Calculated density and lattice parameter a of crystals of space group P3m1 that contain selenium

This table holds calculated density and lattice parameter a for 11 crystals of space group P3m1 that contain selenium. The method was SevenNet-l3i5+D3(BJ), and the program was SevenNet 0.13.0. The column of mean atomic mass needs no calculation. The formula fixes it.

```json
[
  {"crystal": "Ga3InSe4", "mean atomic mass (u)": 79.98, "density (g/cm³)": 5.168, "a (Å)": 3.84},
  {"crystal": "W2Se3S", "mean atomic mass (u)": 106.11, "density (g/cm³)": 9.145, "a (Å)": 3.25},
  {"crystal": "WSeS", "mean atomic mass (u)": 98.29, "density (g/cm³)": 8.766, "a (Å)": 3.22},
  {"crystal": "Mg2SeS", "mean atomic mass (u)": 39.91, "density (g/cm³)": 2.757, "a (Å)": 4.10},
  {"crystal": "HfSnSe3S", "mean atomic mass (u)": 94.36, "density (g/cm³)": 6.383, "a (Å)": 3.74},
  {"crystal": "In4TeSe2S", "mean atomic mass (u)": 97.11, "density (g/cm³)": 5.296, "a (Å)": 4.05},
  {"crystal": "ZnCdSe2", "mean atomic mass (u)": 83.93, "density (g/cm³)": 5.425, "a (Å)": 4.15},
  {"crystal": "ZrSnSe3S", "mean atomic mass (u)": 79.82, "density (g/cm³)": 5.370, "a (Å)": 3.76},
  {"crystal": "Mo2SeS3", "mean atomic mass (u)": 61.18, "density (g/cm³)": 5.658, "a (Å)": 3.18},
  {"crystal": "W2Te3Se", "mean atomic mass (u)": 138.24, "density (g/cm³)": 9.885, "a (Å)": 3.46},
  {"crystal": "Ga4TeSe2S", "mean atomic mass (u)": 74.56, "density (g/cm³)": 4.867, "a (Å)": 3.80}
]
```

The lattice parameter a is largest for ZnCdSe2 and smallest for Mo2SeS3. The two values are 4.15 Å and 3.18 Å. In most cases, where the lattice parameter a is larger, the density is lower. ZnCdSe2 goes against this. Its lattice parameter a is larger than that of Ga4TeSe2S (4.15 Å against 3.80 Å). Yet its density is higher (5.425 g/cm³ against 4.867 g/cm³). The 3 crystals that contain tungsten have a mean lattice parameter a of 3.31 Å. The rest average 3.83 Å. Whether each crystal can be made is not known from these calculations. Some are paper structures only.